### Crystals that contain mercury: formation energy, elastic constant C33, linear thermal expansion coefficient at 300 K and density

Set out below are the formation energy, elastic constant C33, linear thermal expansion coefficient at 300 K and density of 11 crystals that contain mercury. Every value was calculated with VASP 6.6.1, using PBEsol.

<table>
<tr><th>crystal</th><th>formation energy (eV/atom)</th><th>C33 (GPa)</th><th>linear thermal expansion at 300 K (×10⁻⁶/K)</th><th>density (g/cm³)</th></tr>
<tr><td>CdHgO2 (R-3m)</td><td>−0.734</td><td>276</td><td>7.85</td><td>8.7</td></tr>
<tr><td>HgS (P6_3mc)</td><td>−0.174</td><td>93</td><td>2.65</td><td>7.6</td></tr>
<tr><td>HgS (wurtzite)</td><td>−0.173</td><td>93</td><td>2.97</td><td>7.6</td></tr>
<tr><td>ZnHgSe2 (R3m)</td><td>−0.402</td><td>100</td><td>5.27</td><td>6.9</td></tr>
<tr><td>HgCdSe2 (R3m)</td><td>−0.377</td><td>81</td><td>3.72</td><td>6.8</td></tr>
<tr><td>MgHg2Te3 (P3m1)</td><td>−0.363</td><td>62</td><td>4.19</td><td>6.5</td></tr>
<tr><td>CdHgS2 (R3m)</td><td>−0.395</td><td>93</td><td>3.71</td><td>6.2</td></tr>
<tr><td>ZnHgS2 (P-4m2)</td><td>−0.477</td><td>89</td><td>5.47</td><td>6.2</td></tr>
<tr><td>ZnHgS2 (R3m)</td><td>−0.458</td><td>121</td><td>5.15</td><td>6.2</td></tr>
<tr><td>KHgAs (P6_3/mmc)</td><td>−0.361</td><td>28</td><td>25.06</td><td>5.9</td></tr>
<tr><td>MgHgS2 (P3m1)</td><td>−0.786</td><td>89</td><td>2.49</td><td>5.0</td></tr>
</table>

The linear thermal expansion coefficient at 300 K is largest for KHgAs, with 25.06 ×10⁻⁶/K, and smallest for MgHgS2, with 2.49 ×10⁻⁶/K. As far as these crystals are concerned, the linear thermal expansion coefficient at 300 K and the formation energy seem to vary independently.